The mean nearest-neighbour distance and effective electron mass tabulated here were calculated for 14 crystals that contain carbon. The calculations used r2SCAN+rVV10 and were run in the unnamed plane-wave code. The mean atomic mass listed here requires no calculation beyond averaging the atomic masses in the formula.

```
crystal      structure  mean nearest-neighbour distance (Å)  electron mass (mₑ)  mean atomic mass (u)
H5C5N3O            P-1                                1.146                 2.1                     9
CO2             rutile                                1.161                 0.7                    15
H5C5SN3            P-1                                1.183                 2.5                    10
H8C16O3     P2_12_12_1                                1.196                 2.3                     9
FeC5O5            C2/c                                1.201                 3.7                    18
PH2C8OF3           P-1                                1.305                 3.2                    13
MgBe3C8           Immm                                1.458                 0.3                    12
NaCNO               Cm                                1.494                 0.6                    16
Si3CO8            P3m1                                1.494                 0.6                    19
C4S3Cl4            P-1                                1.657                 2.0                    26
Si3GeSn2C6       P-62m                                1.866                 0.4                    39
Si6PbC7            R3m                                1.897                 0.4                    33
Te2C              Pnma                                1.908                 0.8                    89
HfSi5C6           P3m1                                1.909                 1.0                    33
```

In terms of mean nearest-neighbour distance, HfSi5C6 (1.909 Å) and H5C5N3O (1.146 Å) mark the two ends of the range. The mean nearest-neighbour distance and the mean atomic mass broadly rise together: entries whose mean nearest-neighbour distance is larger mostly have a mean atomic mass that is higher too. An exception is H8C16O3 compared with CO2: although the mean nearest-neighbour distance of H8C16O3 is larger (1.196 Å against 1.161 Å), its mean atomic mass is lower (9 u against 15 u). MgBe3C8 and FeC5O5 also run against the tendency, in that the larger mean nearest-neighbour distance belongs to MgBe3C8 (1.458 Å, against 1.201 Å for FeC5O5), while the mean atomic mass of MgBe3C8, 12 u, is lower than the 18 u found for FeC5O5. A near match in mean nearest-neighbour distance, 1.897 Å for Si6PbC7 and 1.908 Å for Te2C, does not carry over to the mean atomic mass, which is 33 u and 89 u respectively. It should be borne in mind that some of these crystals exist only on paper, as calculations such as these cannot establish whether each can be made.